Films with (100) faces, with calculated density of states near the Fermi level and work function

Listed below are 18 films with (100) faces. For each, the density of states near the Fermi level and work function were calculated with LDA, using VASP. A prior relaxation with PBEsol provided the structures for these calculations.

```
crystal         crystal structure                     film  DOS within 0.2 eV of the Fermi level (states/eV per atom)  work function (eV)
Co2C(100)                    Pnnm                    4.3 Å                                                      1.349               5.091
Ti2Mo3(100)                  C2/m                   12.7 Å                                                      1.172               3.687
NiPtW(100)                   Imm2                    4.1 Å                                                      1.087               5.174
Th3LaNi4(100)                   –  14 Å, La at the surface                                                      1.046               2.556
NbMo2(100)                   Fmmm                    7.9 Å                                                      1.041               4.276
TiGe2(100)                   Fddd                    6.2 Å                                                      0.892               4.283
NbCrN(100)                 P4/nmm                    6.0 Å                                                      0.832               4.207
PdF2(100)                P4_2/mnm                   12.0 Å                                                      0.743               7.057
ReMo2(100)                   Fmmm                    6.2 Å                                                      0.622               4.337
ZrTiSi2(100)               Pmn2_1                    5.6 Å                                                      0.570               4.129
WMoSi4(100)                  C2/m                    7.8 Å                                                      0.561               4.643
SrAg2As2(100)              P4/nmm                    8.8 Å                                                      0.440               4.348
MgZnPb2(100)                    –  11 Å, Zn at the surface                                                      0.433               4.276
InAu3BiSb(100)             P2_1/m                   14.8 Å                                                      0.406               4.463
CaZn2Ge2(100)              P4/nmm                    4.2 Å                                                      0.394               4.247
MoP2(100)                    C2/m                   11.1 Å                                                      0.388               4.855
Cu3Sn(100)                   Pmmn                    6.4 Å                                                      0.378               4.887
Ag2SnTe3(100)                Imm2                    6.8 Å                                                      0.352               5.167
```

The largest value of the work function is 7.057 eV, for PdF2(100). The smallest is 2.556 eV, for Th3LaNi4(100). In this table, the work function does not follow the density of states near the Fermi level in any clear way.